Calculated mean nearest-neighbour distance and maximum atomic spin moment of films with (100) faces

The following table contains the mean nearest-neighbour distance and maximum atomic spin moment of 9 films with (100) faces. All values are calculated, using PBEsol in VASP 6.6.1.

| crystal | crystal structure | film | mean nearest-neighbour distance (Å) | max. spin moment of an atom (μB) |
|---|---|---|---|---|
| Mn2Sb(100) | P4/nmm | 7.7 Å | 2.5852 | 3.4 |
| Tl2FeGeTe4(100) | I-42m | 12.3 Å | 2.7890 | 3.1 |
| Co2C(100) | Pnnm | 4.3 Å | 1.8441 | 0.9 |
| MnAlGe(100) | P4/nmm | 5.8 Å | 2.4811 | 2.4 |
| MnFeGe4(100) | I422 | 8.8 Å | 2.3962 | 2.5 |
| V5S2O8(100) | – | 11 Å, S at the surface | 1.8989 | 1.3 |
| FeCo4(100) | C2/m | 10.7 Å | 2.4017 | 2.6 |
| Fe5Ni2(100) | C2/m | 12.2 Å | 2.4018 | 2.6 |
| AlCo2Ni(100) | I4/mmm | 5.3 Å | 2.4379 | 1.3 |

The maximum atomic spin moment ranges from 0.9 μB for Co2C(100) to 3.4 μB for Mn2Sb(100). Crystals with a larger mean nearest-neighbour distance tend to have a larger maximum atomic spin moment as well. The tendency does not hold for MnAlGe(100) and FeCo4(100). Although the mean nearest-neighbour distance of MnAlGe(100) is larger (2.4811 Å, compared with 2.4017 Å), its maximum atomic spin moment of 2.4 μB is smaller than the 2.6 μB of FeCo4(100). With values of 2.4017 Å and 2.4379 Å, FeCo4(100) and AlCo2Ni(100) hardly differ in mean nearest-neighbour distance. Their maximum atomic spin moment, however, is 2.6 μB and 1.3 μB respectively.